### Point defects in crystals that contain phosphorus: maximum shift of a host atom, maximum gap near the Fermi level, outward shift of the neighbours and defect formation energy

With LDA in VASP, the maximum shift of a host atom, maximum gap near the Fermi level, outward shift of the neighbours and defect formation energy were calculated for 11 point defects in crystals that contain phosphorus. The table collects the results.

| crystal | crystal structure | defect | max. shift of a host atom (Å) | max. gap near the Fermi level (eV) | mean outward shift of neighbours (Å) | defect formation energy (eV) |
|---|---|---|---|---|---|---|
| AlIn6P7 | I-4m2 | In vacancy (site 2 of 3), cell of 27 atoms | 0.3 | 0.68 | −0.30 | 4.31 |
| Al5AsP4 | R3m | P vacancy (site 1 of 4), cell of 29 atoms | 0.4 | 0.73 | −0.19 | 4.21 |
| Al2AsP | P3m1 | Al vacancy (next to 3 As and 1 P), cell of 31 atoms | 0.2 | 1.06 | −0.08 | 4.09 |
| GaInP2 | P3m1 | In vacancy (site 1 of 2), cell of 31 atoms | 0.3 | 0.51 | −0.29 | 3.66 |
| GaP | zinc blende | P-on-Ga antisite, cell of 32 atoms | 0.1 | 0.51 | 0.05 | 3.63 |
| BP | wurtzite | B-on-P antisite, cell of 36 atoms | 0.1 | 0.53 | −0.13 | 2.33 |
| InP | zinc blende | P-on-In antisite, cell of 32 atoms | 0.1 | 0.36 | −0.11 | 1.87 |
| Al3In2As3P2 | R3m | As-on-In antisite (next to 3 As and 1 P), cell of 30 atoms | 0.1 | 0.39 | 0.00 | 1.57 |
| Al6As5P | P3m1 | P-on-As antisite (site 4 of 5), cell of 36 atoms | 0.1 | 1.27 | −0.06 | −0.26 |
| AlGa2AsP2 | P3m1 | P-on-As antisite, cell of 24 atoms | 0.1 | 1.34 | −0.05 | −0.32 |
| Al4AsP3 | Amm2 | P-on-As antisite, −1.2% biaxial strain in the (001) plane, cell of 32 atoms | 0.1 | 1.14 | −0.06 | −0.35 |

The highest defect formation energy in the table belongs to the In vacancy in AlIn6P7, at 4.31 eV, and the lowest to the P-on-As antisite in Al4AsP3, at −0.35 eV. Across the table, a larger maximum shift of a host atom is mostly found in crystals whose defect formation energy is higher. Not every pair follows this. The In vacancy in AlIn6P7 has a higher defect formation energy than the P vacancy in Al5AsP4, 4.31 eV against 4.21 eV, yet its maximum shift of a host atom is smaller: 0.3 Å against 0.4 Å. The 6 crystals that contain arsenic have a mean defect formation energy of 1.49 eV. For the others, the mean is 3.16 eV. With defect formation energy values of 3.66 eV and 3.63 eV, the In vacancy in GaInP2 and the P-on-Ga antisite in GaP are almost alike in this respect. Their maximum shift of a host atom, however, differs clearly, at 0.3 Å and 0.1 Å. For the defects, which are all neutral, energies are given relative to the pure elements as the source and sink of atoms.